For this exercise we calculated the formation energy and lattice parameter a of 8 crystals of space group Pm-3m that contain nitrogen with PBEsol, using Quantum ESPRESSO 7.5, and collected the results in the table. The column with the mean atomic mass comes straight from the formula, not from the calculations.

```
crystal,formation energy (eV/atom),a (Å),mean atomic mass (u)
Ca3NF3,-2.89,4.76,27
Al3InN4,-0.76,4.25,31
Ti3AlN,-1.06,4.09,37
Zn3NCl3,-0.35,4.79,45
Y3GaN4,-1.30,4.76,49
Y3InN4,-1.35,4.82,55
Sr3PN,-0.87,5.00,62
Ba3BiN,-0.82,5.49,127
```

The lattice parameter a is largest for Ba3BiN, at 5.49 Å, and smallest for Ti3AlN, at 4.09 Å. Crystals with a higher mean atomic mass mostly have a larger lattice parameter a as well, although this is a tendency rather than a strict rule. Compare Ti3AlN with Ca3NF3. Although Ti3AlN has the higher mean atomic mass of the two (37 u against 27 u), its lattice parameter a of 4.09 Å is smaller than the 4.76 Å of Ca3NF3.